Calculated electron affinity, ionisation energy and minimum direct gap for films that contain cadmium

GPAW calculations at the PBE+D3(BJ) level provide the electron affinity, ionisation energy and minimum direct gap listed here for 8 films that contain cadmium. Relaxation of the structures had been done with PBEsol in advance.

```
crystal           crystal structure                    film  electron affinity (eV)  ionisation energy (eV)  minimum direct gap (eV)
BeCdSeS(11-20)                  R3m                   5.8 Å                    3.64                   5.979                     2.36
MgZn2CdS4(11-20)               P3m1                   7.8 Å                    3.67                   6.181                     2.51
ZnCdSeS(11-20)                  R3m                   6.0 Å                    3.84                   5.766                     1.93
CdZnS2(11-20)                  P3m1                   7.9 Å                    3.92                   6.121                     2.20
Cd2SeS(11-20)                  P3m1                   6.3 Å                    3.98                   5.945                     1.96
ZnCdSe2(11-20)                  R3m                  10.3 Å                    4.13                   5.633                     1.51
Cd4Se3S(10-10)                    –  15 Å, S at the surface                    4.67                   5.846                     1.18
Na2CdSnS4(001)                I-42m                   6.6 Å                    5.76                   6.448                     0.69
```

In these data, ionisation energy and minimum direct gap do not appear to be related in any clear way. Of the crystals in the table, 5 contain selenium. Their mean ionisation energy is 5.834 eV, while the remaining ones average 6.250 eV. Ionisation energy ranges from 5.633 eV for ZnCdSe2(11-20) to 6.448 eV for Na2CdSnS4(001).